**Band gaps across crystals that contain potassium**

The rows hold 14 crystals that contain potassium. Their band gaps are calculated values, obtained with HSE06@PBE in GPAW 26.7.0. Before these calculations, each structure was relaxed with PBEsol. The mean atomic masses need no calculation. The formulas fix them.

```
crystal    structure  mean atomic mass (u)  band gap (eV)
KTe            P-62m                 83.35          0.941
KBiO2           R-3m                 70.02          1.877
KAuCl4        P2_1/c                 62.98          2.735
KMgSb         P4/nmm                 61.72          1.908
K2PtCl6       P4/mnc                 54.00          3.160
K3Br2Cl         P3m1                 52.09          5.538
KLiTa2O6        Pmm2                 50.39          4.007
K2NaAs      P6_3/mmc                 44.03          0.818
CsKPdF6        F-43m                 43.60          4.475
K4BrF3         Pm-3m                 36.66          6.855
KNa5Sb2O8         P2                 32.85          3.966
KF         rock salt                 29.05          8.444
KGaSiO4         P6_3                 28.70          5.796
KNaMgF4         I4mm                 23.20          8.366
```

- Where the mean atomic mass is higher, the band gap is mostly smaller.
- One exception is KAuCl4. Its mean atomic mass is higher than that of K2NaAs, 62.98 u against 44.03 u. Yet its band gap is larger, 2.735 eV against 0.818 eV.
- The mean band gap is 7.035 eV for the 4 crystals that contain fluorine, and 3.075 eV for the rest.